# A table of surface energy, ionisation energy and minimum direct gap for films that contain oxygen

The table lists the surface energy, ionisation energy and minimum direct gap of 11 films that contain oxygen, calculated with PBEsol in Quantum ESPRESSO 7.5.

| crystal | crystal structure | film | surface energy (J/m²) | ionisation energy (eV) | minimum direct gap (eV) |
|---|---|---|---|---|---|
| AlHO2(001) | Pa-3 | 11.9 Å | 1.0 | 7.024 | 4.300 |
| BaSr4O5(010) | Immm | 7.8 Å | 0.5 | 3.394 | 2.314 |
| MgZn4O5(100) | I-4 | 10.8 Å | 1.7 | 5.980 | 1.170 |
| AlPO4(100) | I-4 | 5.1 Å | 0.5 | 8.418 | 5.725 |
| CaWO4(101) | I4_1/a | 9.5 Å | 0.6 | 6.137 | 4.240 |
| K2Ge2Pb2O7(10-10) | P-3 | 10.0 Å | 0.6 | 4.713 | 2.508 |
| ScAlCu2O4(010) | C2/m | 6.1 Å | 1.0 | 4.530 | 1.978 |
| Sc2O3(100) | C2/m | 5.6 Å | 0.9 | 6.396 | 3.805 |
| LiAlO2(001) | P4_12_12 | 14.1 Å | 1.7 | 6.346 | 3.892 |
| Pb2O3(010) | Cmcm | 22.2 Å | 0.3 | 5.247 | 1.190 |
| PbO2(100) | Pbcn | 5.1 Å | 1.1 | 7.456 | 0.546 |

Between the surface energy and the ionisation energy of these crystals there is no clear connection.